For 15 films with (110) faces, the ionisation energy, minimum direct gap and electron affinity were calculated with HSE06@PBE in GPAW 26.7.0, and the results are collected in the following table. Prior to these calculations, the structures had been relaxed with r2SCAN.

```
crystal	crystal structure	film	ionisation energy (eV)	minimum direct gap (eV)	electron affinity (eV)
MgGeP2(110)	I-42d	6.1 Å	5.7	1.27	4.46
SnSeS(110)	Imma	8.0 Å	6.4	1.50	4.88
AlSb(110)	–	9 Å, Sb at the surface	5.2	1.90	3.81
BAs(110)	zinc blende	11.8 Å	5.5	2.07	4.54
AlAs(110)	zinc blende	12.2 Å	5.7	2.30	4.02
CdS(110)	zinc blende	6.2 Å	6.5	2.63	3.90
SiGe2Sn(110)	I-42d	4.2 Å, H-capped	5.3	2.65	2.72
CdSe(110)	zinc blende	4.3 Å	6.3	2.67	3.63
ZnO(110)	P4_2/mnm	9.8 Å	7.3	2.82	4.50
Na2Se(110)	antifluorite	9.7 Å	5.3	2.96	2.35
Zn3SO2(110)	Cmc2_1	10.2 Å	7.5	3.20	4.36
CsTlICl(110)	P4mm	10.3 Å	5.4	3.54	1.90
BeSe(110)	zinc blende	3.7 Å	6.9	5.06	2.46
ZrSiO4(110)	I4_1/amd	4.7 Å	9.0	5.91	3.10
LiF(110)	rock salt	4.3 Å	8.6	7.67	0.99
```

The minimum direct gap and the electron affinity are broadly related in the opposite sense, a larger minimum direct gap usually going with a smaller electron affinity. An exception is provided by ZnO(110) and AlSb(110). The minimum direct gap is larger for ZnO(110), at 2.82 eV compared with 1.90 eV, yet the electron affinity of ZnO(110) is larger, at 4.50 eV compared with 3.81 eV. The largest electron affinity in the table is found for SnSeS(110) (4.88 eV), and the smallest electron affinity for LiF(110) (0.99 eV).